**The volume per atom, density and density of states near the Fermi level of crystals of space group R3m that contain boron**

This table collects calculated values of volume per atom, density and density of states near the Fermi level for 13 crystals of space group R3m that contain boron. The calculations used PBEsol as implemented in VASP 6.6.1.

```
crystal     volume per atom (Å³)  density (g/cm³)  DOS within 0.2 eV of the Fermi level (states/eV per atom)
BSbAsP                      18.1            5.478                                                        0.2
WMoB4                        9.0            9.881                                                        0.3
TaGe2B                      15.0            9.323                                                        0.3
Al2B3Sb5                    22.1            5.225                                                        0.1
Li3Nb2Ir3B                  12.9           11.381                                                        0.5
GaB3As2N2                   11.2            5.192                                                        0.0
GaB4Sb2N3                   11.7            5.637                                                        0.2
InB4Sb5                     20.8            6.119                                                        0.3
InBSb2                      25.6            5.993                                                        0.2
In2B3As4N                   15.9            6.025                                                        0.2
B5As4N                      12.2            5.019                                                        0.0
InBBi2                      26.4            8.540                                                        0.5
InBAs2                      20.4            5.602                                                        0.1
```

The density of states near the Fermi level broadly follows the density. The tendency does not hold for WMoB4 and InBBi2. Although the density is higher for WMoB4, at 9.881 g/cm³ compared with 8.540 g/cm³, its density of states near the Fermi level of 0.3 states/eV per atom is lower than the 0.5 states/eV per atom of InBBi2. The series InBAs2 5.602 g/cm³, InBSb2 5.993 g/cm³, InBBi2 8.540 g/cm³ replaces one element by its heavier homologues. Each replacement raises the density.